This exercise uses 7 crystals that contain palladium. Their Fermi velocity and density of states near the Fermi level come from calculations with LDA in Quantum ESPRESSO 7.5. Before these calculations, the structures had been relaxed with PBE. Note the mean atomic mass column. It is taken from the formula, not from the calculations.

| crystal | mean atomic mass (u) | mean Fermi velocity (×10⁵ m/s) | DOS within 0.2 eV of the Fermi level (states/eV per atom) |
|---|---|---|---|
| Zn2NiPd (P4/mmm) | 73.97 | 5.736 | 0.4 |
| ZrPdSi2 (P4/mmm) | 63.45 | 5.323 | 0.5 |
| PdS (NiAs type) | 69.24 | 3.713 | 0.5 |
| PdO2 (fluorite) | 46.14 | 3.947 | 0.6 |
| FeCoPd (I4mm) | 73.73 | 2.786 | 0.9 |
| Co2Pd (I4/mmm) | 74.76 | 3.590 | 0.9 |
| PdPt2 (P-3m1) | 165.53 | 3.358 | 1.9 |

The Fermi velocity ranges from 2.786 ×10⁵ m/s for FeCoPd to 5.736 ×10⁵ m/s for Zn2NiPd. There is a trend. A higher Fermi velocity tends to go with a lower density of states near the Fermi level. Not every pair follows the trend. Take PdO2 and PdS, with a Fermi velocity of 3.947 ×10⁵ m/s and 3.713 ×10⁵ m/s. The density of states near the Fermi level values are 0.6 states/eV per atom and 0.5 states/eV per atom. So the density of states near the Fermi level of PdO2 is higher, against the trend.